The table collects the calculated net spin moment per atom and formation energy of 10 crystals of space group Pmm2, obtained with PBEsol as implemented in Quantum ESPRESSO 7.5.

| crystal | net moment per atom (μB) | formation energy (eV/atom) |
|---|---|---|
| MnCoNi3Pt3 | 1.07 | -0.141 |
| Co6NiPd | 1.41 | 0.051 |
| Fe2NiPt | 1.58 | -0.093 |
| FeNi2Pt | 1.19 | -0.142 |
| Co11Rh | 1.55 | 0.023 |
| Zr2HfTiSe8 | 0.05 | -0.954 |
| Zr2HfMoO8 | 0.17 | -3.072 |
| Co7IrSi4 | 0.06 | -0.418 |
| MnFeCoNi5 | 1.31 | -0.068 |
| Al6Co2NiCuAg2 | 0.06 | -0.304 |

In most cases, the formation energy is higher where the net spin moment per atom is larger. One deviation is seen for Fe2NiPt compared with Co6NiPd: the net spin moment per atom is larger for Fe2NiPt (1.58 μB) than for Co6NiPd (1.41 μB), whereas the formation energy of Fe2NiPt (-0.093 eV/atom) is lower than that of Co6NiPd (0.051 eV/atom). Values of the net spin moment per atom range from 0.05 μB for Zr2HfTiSe8 to 1.58 μB for Fe2NiPt. It should be kept in mind that such calculations do not establish whether each of these crystals can be synthesized. Some are known only as computed structures.